Below are the density and mean nearest-neighbour distance of 8 crystals of space group P3m1, as calculated using MACE-MPA-0 in MACE. The mean atomic mass is derived from the formula, not from the calculations.

| crystal | density (g/cm³) | mean nearest-neighbour distance (Å) | mean atomic mass (u) |
|---|---|---|---|
| YAl2N3 | 3.896 | 1.9683 | 30.82 |
| BaLiLaHf3O9 | 7.460 | 2.1411 | 64.18 |
| LuInO3 | 8.775 | 2.2001 | 67.56 |
| YZr2Ti | 5.614 | 3.0764 | 79.81 |
| Mg2ZnCdAgAu | 7.811 | 2.7880 | 88.54 |
| Ga6Sb5As | 5.288 | 2.6334 | 91.84 |
| FeNiPt | 12.945 | 2.5519 | 103.21 |
| Hf3Nb2 | 11.577 | 3.0007 | 144.26 |

Crystals whose mean atomic mass is higher mostly show a larger mean nearest-neighbour distance as well. FeNiPt and YZr2Ti are an exception: the mean atomic mass of FeNiPt is higher (103.21 u against 79.81 u), but its mean nearest-neighbour distance of 2.5519 Å is smaller than that of YZr2Ti (3.0764 Å). YZr2Ti shows the largest mean nearest-neighbour distance in the table, at 3.0764 Å, whilst YAl2N3 shows the smallest, at 1.9683 Å.